Table of maximum atomic spin moment and density of states near the Fermi level for point defects in crystals that contain vanadium

For 19 point defects in crystals that contain vanadium the maximum atomic spin moment and density of states near the Fermi level were computed with LDA, using SIESTA 5.4.2, and the results are listed below. All structures used here come from an earlier relaxation with PBE+D3(BJ).

| crystal | crystal structure | defect | max. spin moment of an atom (μB) | DOS within 0.4 eV of the Fermi level (states/eV per atom) |
|---|---|---|---|---|
| VWO4 | P-6m2 | F-doped, cell of 24 atoms | 0.103 | 0.29 |
| VWS4 | P-6m2 | Bi-doped, cell of 24 atoms | 0.001 | 0.36 |
| VMoSeS3 | P3m1 | Bi-doped, cell of 24 atoms | 0.000 | 0.36 |
| VWSe4 | P-6m2 | V-on-W antisite, cell of 24 atoms | 0.851 | 0.47 |
| NbVS4 | P-6m2 | Nb vacancy, cell of 23 atoms | 0.006 | 0.65 |
| VWTe2S2 | P-6m2 | 25% Sb | 0.354 | 0.45 |
| V2TeSeS2 | P3m1 | 25% Sc | 0.814 | 0.63 |
| VSe2 | CdI2 type | Cl-doped, +1.5% biaxial strain in the (0001) plane, cell of 24 atoms | 0.785 | 0.68 |
| VMoTeS3 | P3m1 | Cr-doped, cell of 24 atoms | 0.001 | 0.46 |
| VWMo2S8 | Imm2 | S vacancy (site 2 of 4), cell of 23 atoms | 0.001 | 0.26 |
| NbVSnS6 | Cm | S vacancy (next to 2 Nb and 1 Sn), cell of 26 atoms | 0.707 | 0.49 |
| VSnS4 | P2/m | Al-doped, cell of 24 atoms | 0.631 | 0.50 |
| VWSe2S2 | P3m1 | Bi-doped, cell of 24 atoms | 0.493 | 0.56 |
| VWSeS3 | P3m1 | Te-doped, cell of 24 atoms | 0.000 | 0.42 |
| VSbS4 | P-6m2 | Ti-doped, cell of 24 atoms | 0.664 | 0.58 |
| VMoS4 | P-6m2 | Te-doped, cell of 24 atoms | 0.381 | 0.41 |
| VW2MoS8 | Pmm2 | Nb-doped, cell of 24 atoms | 0.000 | 0.32 |
| ZrVS4 | P-6m2 | P-doped, +1% biaxial strain in the (0001) plane, cell of 24 atoms | 0.572 | 0.55 |
| VMoSe2S2 | P3m1 | V vacancy, cell of 23 atoms | 0.001 | 0.29 |

The highest density of states near the Fermi level in the table belongs to Cl-doped VSe2 (0.68 states/eV per atom), and the lowest to the S vacancy in VWMo2S8 (0.26 states/eV per atom). In most cases, a crystal whose density of states near the Fermi level is higher also has a maximum atomic spin moment that is larger. An example that does not fit is the Nb vacancy in NbVS4 against the V-on-W antisite in VWSe4: 0.65 states/eV per atom against 0.47 states/eV per atom in density of states near the Fermi level, but 0.006 μB against 0.851 μB in maximum atomic spin moment, so the maximum atomic spin moment of the Nb vacancy in NbVS4 is smaller. Another exception shows up when Te-doped VWSeS3 is compared with F-doped VWO4. The density of states near the Fermi level of Te-doped VWSeS3 is higher, 0.42 states/eV per atom against 0.29 states/eV per atom, yet its maximum atomic spin moment is smaller: 0.000 μB for Te-doped VWSeS3 and 0.103 μB for F-doped VWO4. If you take only the 6 crystals that contain molybdenum, their mean density of states near the Fermi level is 0.35 states/eV per atom. For the others it is 0.51 states/eV per atom.